## Results for films that contain oxygen: minimum direct gap and electron affinity

Scope: 16 films that contain oxygen. Quantities: minimum direct gap and electron affinity. Method: HSE06@PBE, run in GPAW 26.7.0. Before these calculations, all structures had been relaxed with PBEsol.

```
crystal        crystal structure                    film  minimum direct gap (eV)  electron affinity (eV)
YGaO3(001)                  C2/m                   6.0 Å                      3.8                     3.8
ZnO(100)                P4_2/mnm                   8.3 Å                      2.9                     4.3
LiInO2(001)             I4_1/amd                   4.6 Å                      2.6                     4.4
YTaO4(010)                  P2/c                  16.3 Å                      6.2                     2.8
Y2TeO6(10-11)                R-3                  19.5 Å                      4.8                     2.6
In2O3(0001)                 R-3c                   7.2 Å                      3.0                     4.9
Nb2O5(100)                  C2/m                  19.3 Å                      4.0                     3.7
HfO2(001)                 rutile                   6.4 Å                      5.9                     1.9
Ge2N2O(110)               Cmc2_1                   9.8 Å                      3.5                     4.2
MgBeO2(11-20)               P3m1                   4.5 Å                      4.9                     1.9
SnSiO4(100)                  I-4                   7.9 Å                      4.9                     4.9
MgO(110)               rock salt                  13.4 Å                      3.7                     2.3
CdO(110)                       –  9 Å, Cd at the surface                      1.4                     5.4
MoPbO4(001)               I4_1/a                   9.0 Å                      3.9                     3.9
AlHO2(001)                  Pa-3                   7.1 Å                      5.8                     2.4
GeO2(100)               P4_2/mnm                  11.1 Å                      3.7                     6.1
```

The minimum direct gap is largest for YTaO4(010), at 6.2 eV, and smallest for CdO(110), at 1.4 eV. Most crystals with a larger minimum direct gap show a smaller electron affinity. The tendency does not hold for SnSiO4(100) and MgO(110). Although SnSiO4(100) has the larger minimum direct gap, 4.9 eV against 3.7 eV, its electron affinity of 4.9 eV is larger than the 2.3 eV of MgO(110). Likewise, GeO2(100) and LiInO2(001) do not follow the tendency: although the minimum direct gap of GeO2(100) (3.7 eV) is larger than that of LiInO2(001) (2.6 eV), the electron affinity of GeO2(100) (6.1 eV) is larger than that of LiInO2(001) (4.4 eV).